**Band gaps of crystals that contain gallium**

For 15 crystals that contain gallium, the table gives the band gaps as calculated with PBE+D4 in CP2K 2026.2. The geometries used here were relaxed with PBEsol beforehand. The mean atomic mass column is derived from the formula, not computed.

```
crystal        structure  mean atomic mass (u)  band gap (eV)
GaIn3C6N12            R3                    30          2.082
AlGaCu2O4          P-31m                    36          1.417
AlGaIn3N5             Cm                    51          0.457
Ga2Cu2SeS3            C2                    55          0.519
Al5Ga2InAs6P2         Pm                    56          1.288
GaIn5P6             P3m1                    69          0.512
GaIn2AsP2           Imm2                    73          0.382
Ga3InAs4              Cm                    78          0.000
Ga2Sb2As3P            Cm                    80          0.000
GaIn2SbP2           P3m1                    81          0.000
GaInSbP              R3m                    84          0.000
GaIn3As4            P3m1                    89          0.000
AlGa3Sb4              Cm                    90          0.288
GaIn5Sb3As2P          Pm                    99          0.000
GaInSb2               Cm                   107          0.000
```

- The 6 crystals that contain antimony have a mean band gap of 0.048 eV, the others one of 0.740 eV.
- Band gap and mean atomic mass mostly run opposite: a larger band gap usually comes with a lower mean atomic mass.
- Compare AlGa3Sb4 and Ga3InAs4: the band gap of AlGa3Sb4 is larger (0.288 eV against 0.000 eV), but its mean atomic mass is higher (90 u against 78 u).
- Al5Ga2InAs6P2 and AlGaIn3N5 are another exception: Al5Ga2InAs6P2 has the larger band gap (1.288 eV against 0.457 eV), but its mean atomic mass is higher (56 u against 51 u).